## Crystals that contain iodine compared by volume per atom and elastic constant C12

For 7 crystals that contain iodine, the volume per atom and elastic constant C12 were calculated with PET-OMat-S+D3(BJ), using UPET 0.3.1. The results are collected in the table that follows. The column for mean atomic mass stands apart from the others, since it is obtained from the formula alone.

```
crystal,structure,mean atomic mass (u),volume per atom (Å³),C12 (GPa)
Ca2PI,P3m1,60,31.7,19.95
Mg2AsI,R3m,63,30.5,33.27
Zn4P2IBr,P3m1,66,24.3,42.10
LuCuIN,P3m1,95,19.4,68.44
ZnPbI4,P3m1,130,35.8,19.74
CdPbI4,P3m1,138,38.4,11.88
HgPbI4,P3m1,153,38.7,20.24
```

Crystals with a larger volume per atom tend, on the whole, to have a lower elastic constant C12. The trend fails for HgPbI4 against ZnPbI4: HgPbI4 leads in volume per atom (38.7 Å³ against 35.8 Å³), but its elastic constant C12 is higher (20.24 GPa against 19.74 GPa). Replacing one element by its heavier neighbours in the same group does not move the elastic constant C12 in a single direction: ZnPbI4 19.74 GPa, CdPbI4 11.88 GPa, HgPbI4 20.24 GPa. The elastic constant C12 ranges from 11.88 GPa for CdPbI4 to 68.44 GPa for LuCuIN. Those 3 crystals that contain lead average 17.29 GPa in elastic constant C12, while the remaining ones average 40.94 GPa.